Results for crystals of space group Imm2: band gap, density and lattice parameter a

Each of the 7 crystals of space group Imm2 below is given with its band gap, density and lattice parameter a. These were calculated with PW91 in VASP 6.6.1.

```
crystal,band gap (eV),density (g/cm³),a (Å)
AlGa2P2N,0.38,3.9,3.641
AlGa2As2N,0.00,4.9,3.736
CoNiPtSi6,0.00,6.3,3.883
NaLiC2,3.50,1.4,4.074
Al2GaSb2As,0.43,4.4,4.301
ScNbFe2Mo2,0.00,7.9,5.100
K2TaNbO6,1.98,5.6,5.750
```

Where the band gap is larger, the density is mostly lower. K2TaNbO6 and AlGa2P2N go against this. The band gap of K2TaNbO6 is larger, 1.98 eV against 0.38 eV. Yet its density is higher, 5.6 g/cm³ against 3.9 g/cm³. Volumes from PW91 tend to be slightly larger than measured ones. So the densities are slightly too low.